Lattice parameter a, density and minimum optical phonon frequency across crystals of space group R3m that contain tellurium

The following table gathers the lattice parameter a, density and minimum optical phonon frequency of 12 crystals of space group R3m that contain tellurium. All values come from calculations with PBE, carried out in CP2K.

```
crystal   a (Å)  density (g/cm³)  min. optical phonon at Γ (cm⁻¹)
ZnPbTeSe  4.428              5.6                              -31
HgPbTeSe  4.761              6.4                               16
Hg4Te3Se  4.660              7.4                               17
LiGaTe2   4.416              4.5                               24
CdHgTeS   4.481              6.2                               24
HgZnTe2   4.550              6.5                               29
LiInTe2   4.583              4.6                               31
CdPbTeSe  4.385              7.4                               36
ZnCdTeSe  4.386              5.4                               38
CdPbTeS   4.283              7.1                               47
AuSnTeSe  4.229              8.4                               71
GeTe      4.238              5.8                               95
```

In the table, GeTe has the highest minimum optical phonon frequency and ZnPbTeSe the lowest, with values of 95 cm⁻¹ and -31 cm⁻¹ respectively. On the whole, crystals with a higher minimum optical phonon frequency tend to have a smaller lattice parameter a, although the trend is not without exceptions.

LiInTe2 is one case that doesn't fit. Its minimum optical phonon frequency of 31 cm⁻¹ is higher than the -31 cm⁻¹ of ZnPbTeSe. Its lattice parameter a of 4.583 Å is larger than the 4.428 Å of ZnPbTeSe. Splitting the table into the 3 crystals that contain zinc and those that do not, we find mean values of the minimum optical phonon frequency of 12 cm⁻¹ and 40 cm⁻¹ respectively. The phonon table uses negative numbers to mark imaginary frequencies. Wherever such a value appears, the structure is not stable in this form. Calculations of this kind do not tell us whether all of these crystals can actually be made, and some of them exist only on paper.